Data on lattice parameter a and elastic constant C33 for crystals of space group P4mm that contain tungsten

We report the calculated lattice parameter a and elastic constant C33 of 6 crystals of space group P4mm that contain tungsten. All values come from SevenNet-0 runs in SevenNet 0.13.0. The calculations leave open whether every crystal listed can be made. A number of them have not been realised outside computation.

| crystal | a (Å) | C33 (GPa) |
|---|---|---|
| HfVW2N2 | 3.113 | 507 |
| HfW2MoN2 | 3.133 | 424 |
| TiTaW2 | 3.238 | 254 |
| TaCuW2 | 3.244 | 233 |
| TaW2Mo | 3.248 | 253 |
| TiTaCo9W | 3.631 | 238 |

In most cases, the lattice parameter a is smaller where the elastic constant C33 is higher. Compared with TaCuW2, TaW2Mo has a higher elastic constant C33, 253 GPa against 233 GPa, and nevertheless a larger lattice parameter a, 3.248 Å against 3.244 Å. The elastic constant C33 spans from 233 GPa for TaCuW2 to 507 GPa for HfVW2N2.